**Crystals of space group P4/mmm and their band gaps**

The band gaps shown here for 8 crystals of space group P4/mmm were not measured but calculated, with WC as implemented in GPAW 26.7.0. Structural relaxation had been carried out separately, with PBE, prior to these calculations. Unlike the other columns, the mean atomic mass was derived from the formula of each crystal rather than calculated.

| crystal | band gap (eV) | mean atomic mass (u) |
|---|---|---|
| LaYAl2O6 | 3.08 | 37.78 |
| Ca2ZrHfO6 | 3.39 | 44.59 |
| Sr2ZrHfO6 | 3.42 | 54.09 |
| Ba2ZrHfO6 | 3.17 | 64.04 |
| TaFePb2O6 | 0.00 | 74.72 |
| WMoN2 | 0.00 | 76.95 |
| Cd6TeSe2S3 | 0.00 | 88.02 |
| Al2PtIr | 0.00 | 110.32 |

No uniform direction of change in the band gap was found down the group, as the series Ca2ZrHfO6 3.39 eV, Sr2ZrHfO6 3.42 eV, Ba2ZrHfO6 3.17 eV showed. The band gap and the mean atomic mass tended to move in opposite directions: where the band gap was larger, the mean atomic mass was usually lower.

A comparison of Sr2ZrHfO6 and LaYAl2O6 gave a contrary result: Sr2ZrHfO6 had a larger band gap (3.42 eV, against 3.08 eV for LaYAl2O6), but its mean atomic mass was higher (54.09 u, against 37.78 u). Among the crystals in the table, 3 contain zirconium. Their mean band gap was 3.33 eV, while that of the others was 0.62 eV.